Table of volume per atom and formation energy: crystals of space group Immm that contain oxygen

Listed below are 10 crystals of space group Immm that contain oxygen together with their volume per atom and formation energy. The values come from MACE-MPA-0+D3(BJ) calculations performed in MACE 0.3.16. The mean atomic mass is not a calculated result but follows directly from the chemical formula.

```json
[
  {"crystal": "Si3SnO8", "mean atomic mass (u)": 27.58, "volume per atom (Å³)": 9.054, "formation energy (eV/atom)": -2.543},
  {"crystal": "Sc2TaNbO8", "mean atomic mass (u)": 40.98, "volume per atom (Å³)": 12.028, "formation energy (eV/atom)": -3.270},
  {"crystal": "HfTi3O8", "mean atomic mass (u)": 37.51, "volume per atom (Å³)": 10.995, "formation energy (eV/atom)": -3.335},
  {"crystal": "TaNbP2O8", "mean atomic mass (u)": 38.65, "volume per atom (Å³)": 9.994, "formation energy (eV/atom)": -2.057},
  {"crystal": "RbO", "mean atomic mass (u)": 50.73, "volume per atom (Å³)": 22.328, "formation energy (eV/atom)": -1.236},
  {"crystal": "HfSi3O8", "mean atomic mass (u)": 32.56, "volume per atom (Å³)": 9.020, "formation energy (eV/atom)": -2.989},
  {"crystal": "SiSn3O8", "mean atomic mass (u)": 42.68, "volume per atom (Å³)": 11.188, "formation energy (eV/atom)": -2.095},
  {"crystal": "HfTiSi2O8", "mean atomic mass (u)": 34.21, "volume per atom (Å³)": 9.561, "formation energy (eV/atom)": -3.100},
  {"crystal": "TiSn3O8", "mean atomic mass (u)": 44.33, "volume per atom (Å³)": 11.894, "formation energy (eV/atom)": -2.230},
  {"crystal": "BaSr3O8", "mean atomic mass (u)": 44.02, "volume per atom (Å³)": 15.157, "formation energy (eV/atom)": -2.149}
]
```

Of all entries, RbO shows the largest volume per atom (22.328 Å³). At the other end stands HfSi3O8, with 9.020 Å³. Taken as a whole, the entries with a larger volume per atom also show a higher mean atomic mass in most cases. The trend does not hold for Si3SnO8 and HfSi3O8. Although the volume per atom of Si3SnO8 is larger (9.054 Å³ compared with 9.020 Å³), its mean atomic mass of 27.58 u is lower than the 32.56 u of HfSi3O8. Averaged over the 4 crystals that contain silicon, the volume per atom is 9.706 Å³. The remaining crystals average 13.733 Å³.